**Computed values for crystals of space group Cm: formation energy, effective electron mass and effective hole mass**

For 8 crystals of space group Cm, the formation energy, effective electron mass and effective hole mass were calculated with r2SCAN using VASP, and the results are collected in the following table.

```
crystal,formation energy (eV/atom),electron mass (mₑ),hole mass (mₑ)
Mg4ZnCd2O7,-2.236,0.277,1.30
Zn5HgSe2S4,-0.793,0.154,0.44
YSc4AlN6,-1.921,0.254,0.37
In4Br3Cl,-0.880,0.259,0.37
Sc2Ge2Te3S2,-0.883,0.600,0.36
Al2Ga3InAs6,-0.484,0.089,0.19
Al2Ga2InAs5,-0.504,0.081,0.18
Si7GeSn2,0.090,0.284,0.17
```

The effective hole mass ranges from 0.17 mₑ for Si7GeSn2 to 1.30 mₑ for Mg4ZnCd2O7. The effective hole mass and the formation energy tend to move in opposite directions: most crystals with a larger effective hole mass have a lower formation energy. The comparison of Zn5HgSe2S4 with Sc2Ge2Te3S2 runs against this pattern. Although Zn5HgSe2S4 has a larger effective hole mass (0.44 mₑ versus 0.36 mₑ), its formation energy of -0.793 eV/atom is higher than that of Sc2Ge2Te3S2 (-0.883 eV/atom).